Below are c-axis phonon-limited resistivity at 300 K and volume per atom of 8 crystals of space group P6_3/mmc that contain molybdenum. They come from PBEsol calculations run in the unnamed plane-wave code.

| crystal | c-axis phonon-limited resistivity at 300 K (μΩ cm) | volume per atom (Å³) |
|---|---|---|
| Mo2GeC | 39 | 13.0 |
| TiAlMo2C2 | 84 | 11.9 |
| Ir3Mo | 14 | 14.2 |
| Rh3Mo | 17 | 13.8 |
| TiMoN2 | 139 | 9.6 |
| Zn3Mo | 10 | 13.9 |
| Ru3Mo | 13 | 13.8 |
| GaMo2C | 57 | 13.0 |

For the volume per atom, TiMoN2 marks the low end of the table and Ir3Mo the high end. The c-axis phonon-limited resistivity at 300 K and the volume per atom tend to move in opposite directions. The tendency does not hold for Ir3Mo and Zn3Mo. Ir3Mo has a higher c-axis phonon-limited resistivity at 300 K (14 μΩ cm vs. 10 μΩ cm). Its volume per atom is nonetheless larger (14.2 Å³ vs. 13.9 Å³).